**Maximum shift of a host atom and gap between filled and empty levels of point defects in crystals that contain aluminium**

The table below lists the maximum shift of a host atom and gap between filled and empty levels of 10 point defects in crystals that contain aluminium, which I calculated with PBEsol in the unnamed plane-wave code.

| crystal | crystal structure | defect | max. shift of a host atom (Å) | gap between filled and empty levels (eV) |
|---|---|---|---|---|
| Al3InN4 | P3m1 | N vacancy (site 3 of 4), cell of 31 atoms | 0.07 | 0.00 |
| Ga3AlN4 | P3m1 | N vacancy (site 2 of 4), +3% biaxial strain in the (0001) plane, cell of 31 atoms | 0.11 | 0.00 |
| AlGa3In2As6 | Cm | Ga-on-In antisite (site 1 of 2), cell of 36 atoms | 0.15 | 0.17 |
| AlN | wurtzite | Li interstitial, cell of 49 atoms | 0.15 | 0.00 |
| Sc3AlO6 | R3 | Sc-on-Al antisite, cell of 40 atoms | 0.15 | 4.37 |
| Al2GaN3 | Cmc2_1 | Al vacancy (site 1 of 2), cell of 47 atoms | 0.20 | 0.48 |
| Al2GaInN4 | P-42m | In-on-Al antisite, cell of 32 atoms | 0.21 | 1.66 |
| AlGaCu2O4 | C2/m | O vacancy (next to 3 Al and 1 Cu), +2.4% biaxial strain in the (10-10) plane, cell of 31 atoms | 0.35 | 1.05 |
| AlGa2InSb4 | Pmm2 | Al vacancy, cell of 31 atoms | 0.42 | 0.00 |
| Ba3AlAs3 | Cmce | Cu interstitial, cell of 29 atoms | 0.67 | 0.00 |

I see no clear relation between gap between filled and empty levels and maximum shift of a host atom in this table.